This table gathers 7 single layers and gives the density of states near the Fermi level and maximum atomic spin moment of each, as PBEsol predicts them in GPAW 26.7.0.

```
crystal     DOS within 0.2 eV of the Fermi level (states/eV per atom)  max. spin moment of an atom (μB)
ZrTaMoTe6                                                       0.598                               0.0
TiBi3Te6                                                        0.530                               0.7
ZrTaMoS6                                                        0.572                               0.0
Mn2P2Te3S3                                                      0.381                               3.8
Cr3Se4                                                          0.472                               3.3
TaCrTe4                                                         0.364                               2.4
ZrTaMoSe6                                                       0.566                               0.0
```

Crystals with a larger maximum atomic spin moment mostly have a lower density of states near the Fermi level. Compare Mn2P2Te3S3 with TaCrTe4. The maximum atomic spin moment is larger for Mn2P2Te3S3, 3.8 μB against 2.4 μB, and still the density of states near the Fermi level of Mn2P2Te3S3 is higher: 0.381 states/eV per atom against 0.364 states/eV per atom. The 3 crystals that contain molybdenum have a mean maximum atomic spin moment of 0.0 μB, while the others average 2.5 μB.